Calculated longitudinal speed of sound, Poisson's ratio and shear modulus of crystals that contain oxygen

Calculations with MACE-MPA-0+D3(BJ) in MACE 0.3.16 give the longitudinal speed of sound, Poisson's ratio and shear modulus for the 10 crystals that contain oxygen in the table below.

```
crystal	longitudinal speed of sound (km/s)	Poisson's ratio	shear modulus (GPa)
Pb2CO6 (C2)	3.7	0.35	25.8
Sc2TaNbO8 (Cm)	6.8	0.35	52.4
VGaO4 (Cmmm)	7.8	0.31	85.0
Sn4S7O (P1)	4.5	0.38	18.6
ScNbSiGeO8 (I-4m2)	8.2	0.33	78.5
PaYO4 (I4_1/amd)	6.1	0.34	75.7
Sr2InSbO6 (P4/mmm)	5.9	0.27	66.8
ZnCdSnO4 (Pmma)	5.5	0.35	46.4
Cs2ZnS2O6 (R-3m)	4.0	0.34	17.0
Al5In3O12 (P1)	7.7	0.28	104.3
```

Of all the crystals in the table, Sn4S7O has the highest Poisson's ratio, 0.38, and Sr2InSbO6 the lowest, 0.27. As a rule of thumb, a higher shear modulus goes with a lower Poisson's ratio in this table, with some exceptions. Sc2TaNbO8 and Cs2ZnS2O6 go against this. Although Sc2TaNbO8 has the higher shear modulus of the two (52.4 GPa and 17.0 GPa), its Poisson's ratio of 0.35 is higher than the 0.34 of Cs2ZnS2O6. Compare also VGaO4 with Sr2InSbO6: with 85.0 GPa against 66.8 GPa, the shear modulus of VGaO4 is higher, and still the Poisson's ratio of VGaO4 is higher, at 0.31 against 0.27 for Sr2InSbO6.